### Calculated substitution energy, distance to the site's neighbours and change in volume per atom of zirconium-doped crystals

All substitution energy, distance to the site's neighbours and change in volume per atom values for the 12 zirconium-doped crystals below were calculated in VASP at the PBEsol level.

```
crystal,crystal structure,defect,substitution energy (eV),mean distance to neighbours (Å),change in volume (%)
LaAu,Cmcm,"Zr-doped, cell of 24 atoms",1.029,2.9643,-2.3
CaCu5,P6/mmm,"Zr-doped, cell of 36 atoms",0.503,3.0410,-1.3
GdYPt2Bi2,R3m,"Zr-doped, cell of 24 atoms",1.048,2.7521,-0.5
LaB6,Pm-3m,"Zr-doped, cell of 56 atoms",3.371,3.0799,-0.3
BaSnO3,cubic perovskite,"Zr-doped, cell of 35 atoms",-5.814,2.0824,0.6
TaNb3P4,Pmm2,"Zr-doped, −1.2% biaxial strain in the (010) plane, cell of 32 atoms",-0.064,2.5639,0.6
Ti3TaSi4,Pmmm,"Zr-doped, cell of 32 atoms",0.150,2.8256,1.5
ZnTe,zinc blende,"Zr-doped, cell of 32 atoms",1.414,2.8018,2.3
TiZn2O4,P4_322,"Zr-doped, cell of 28 atoms",-0.518,2.0870,2.4
SrTiO3,cubic perovskite,"Zr-doped, cell of 35 atoms",-0.222,2.0489,2.7
TiNbO4,Pmma,"Zr-doped, cell of 24 atoms",-0.381,2.0230,3.1
TiNbH4,R-3m,"Zr-doped, cell of 24 atoms",-0.053,2.0257,3.3
```

There is a general tendency for the change in volume per atom to be smaller in crystals whose distance to the site's neighbours is larger. This is not without exceptions. Zr-doped ZnTe, whose distance to the site's neighbours of 2.8018 Å is larger than that of Zr-doped BaSnO3 (2.0824 Å), has a change in volume per atom of 2.3 %, which is larger than the 0.6 % of Zr-doped BaSnO3.

Each defect is taken as neutral, and its energy is referred to the pure elements as the source and sink of atoms.